### Defect formation energy and maximum shift of a host atom of silicon interstitials

The table below lists defect formation energy and maximum shift of a host atom for 13 silicon interstitials. All values are calculated, using PET-OMat-S in UPET.

| crystal | crystal structure | defect | defect formation energy (eV) | max. shift of a host atom (Å) |
|---|---|---|---|---|
| SiGe2Sn | P3m1 | Si interstitial, cell of 37 atoms | 2.141 | 2.5 |
| CoSi2 | R-3m | Si interstitial, −2.25% biaxial strain in the (111) plane, cell of 25 atoms | 2.279 | 1.9 |
| Co4NiSi10 | C2/m | Si interstitial, cell of 31 atoms | 2.299 | 1.9 |
| Sc2Pt3Si2 | Pbam | Si interstitial, cell of 29 atoms | 2.690 | 0.4 |
| Co3NiSi8 | Cmmm | Si interstitial, cell of 25 atoms | 2.867 | 1.8 |
| SiSn | P3m1 | Si interstitial, cell of 25 atoms | 2.942 | 1.5 |
| Si3Ge4Sn | P-4m2 | Si interstitial, cell of 33 atoms | 2.958 | 0.2 |
| Si2Ge3SnN8 | Pm | Si interstitial, cell of 29 atoms | 3.113 | 1.0 |
| ZrTiSi2 | Pmn2_1 | Si interstitial, cell of 33 atoms | 3.371 | 0.3 |
| Si4Ge | R3m | Si interstitial, cell of 41 atoms | 3.530 | 0.1 |
| TiSi | Pnma | Si interstitial, cell of 33 atoms | 5.217 | 0.3 |
| HfSi | Pnma | Si interstitial, cell of 33 atoms | 5.918 | 0.3 |
| Si5SnC6 | P3m1 | Si interstitial, cell of 49 atoms | 6.085 | 1.0 |

The defect formation energy ranges from 2.141 eV for the Si interstitial in SiGe2Sn to 6.085 eV for the Si interstitial in Si5SnC6. There is a rough inverse trend. A larger maximum shift of a host atom mostly comes with a lower defect formation energy. The Si interstitial in Si5SnC6 and the Si interstitial in Si3Ge4Sn go against this. The Si interstitial in Si5SnC6 has the larger maximum shift of a host atom of the two (1.0 Å against 0.2 Å), but its defect formation energy is higher: 6.085 eV against 2.958 eV. The mean defect formation energy is 2.482 eV for the 3 crystals that contain cobalt. For all others it is 3.796 eV. All defects here are neutral, and the energies refer to exchange of atoms with the pure elements.